# Films that contain tin and their band gap, electron affinity and ionisation energy

For 6 films that contain tin, we compute the band gap, electron affinity and ionisation energy with r2SCAN, using VASP 6.6.1, and collect the results in the table below. The crystal structures come from an earlier relaxation with PBEsol.

| crystal | crystal structure | film | band gap (eV) | electron affinity (eV) | ionisation energy (eV) |
|---|---|---|---|---|---|
| SnC(110) | zinc blende | 8.9 Å, H-capped | 2.07 | 2.6 | 4.666 |
| KSnAs(10-10) | – | 7 Å, As at the surface | 0.53 | 2.7 | 3.253 |
| SnPb2TeSe2(010) | Immm | 13.1 Å | 0.53 | 3.5 | 4.031 |
| GeSn(110) | zinc blende | 10.8 Å, H-capped | 0.79 | 3.8 | 4.561 |
| SnSiO4(010) | Pc | 16.0 Å | 3.29 | 5.4 | 8.695 |
| SnO2(100) | P4_2/mnm | 9.5 Å | 2.05 | 6.4 | 8.465 |

Most crystals follow one pattern here: the higher the ionisation energy, the larger the band gap. The trend breaks for SnO2(100) and SnC(110). Although the ionisation energy of SnO2(100) is higher (8.465 eV, compared with 4.666 eV for SnC(110)), the band gap of SnO2(100) is smaller (2.05 eV, compared with 2.07 eV).